Table of crystals of space group Imma with computed Poisson's ratio and lattice parameter a

Here we have 11 crystals of space group Imma. Their Poisson's ratio and lattice parameter a were computed with r2SCAN, using the unnamed plane-wave code.

```
crystal,Poisson's ratio,a (Å)
YAlO3,0.279,5.20
ZnAlGaO4,0.293,5.76
MgGa2O4,0.280,5.81
ScZnAlO4,0.285,5.84
ZnAlInO4,0.294,5.90
Mg2SnO4,0.282,6.05
Ca3SiS,0.309,7.27
Ca3GeS,0.306,7.29
Ca3SiSe,0.328,7.42
SnSeS,0.234,7.47
La2ZrHfO7,0.274,7.63
```

At one end of the Poisson's ratio range we find Ca3SiSe with 0.328, and at the other end SnSeS with 0.234. The Poisson's ratio and the lattice parameter a appear to vary independently across this table.